Change in volume per atom, substitution energy and distance to the site's neighbours for tin-doped crystals

Given below: change in volume per atom, substitution energy and distance to the site's neighbours of 6 tin-doped crystals. All values were calculated with MACE-MPA-0, using MACE 0.3.16.

| crystal | crystal structure | defect | change in volume (%) | substitution energy (eV) | mean distance to neighbours (Å) |
|---|---|---|---|---|---|
| WGe2 | I4/mmm | Sn-doped, cell of 27 atoms | 1.470 | 0.95 | 2.811 |
| Cr2Al | I4/mmm | Sn-doped, cell of 27 atoms | 1.470 | 1.27 | 2.802 |
| Ga2InSb2As | P3m1 | Sn-doped, cell of 24 atoms | −0.055 | 0.50 | 2.741 |
| Al3InP4 | P-4m2 | Sn-doped, cell of 32 atoms | −0.211 | 0.52 | 2.550 |
| Al2GaP3 | Cm | Sn-doped, cell of 24 atoms | 1.583 | 1.41 | 2.531 |
| AlP | wurtzite | Sn-doped, cell of 36 atoms | 0.949 | 1.35 | 2.528 |

Crystals with a higher substitution energy mostly have a larger change in volume per atom as well. Sn-doped AlP and Sn-doped WGe2 go against this. Sn-doped AlP has the higher substitution energy (1.35 eV against 0.95 eV), yet its change in volume per atom is smaller: 0.949 % against 1.470 %. Sn-doped Al2GaP3 has the highest substitution energy in the table, 1.41 eV, and Sn-doped Ga2InSb2As the lowest, 0.50 eV.

All defects are taken as neutral. The energies refer to exchange of atoms with the pure elements.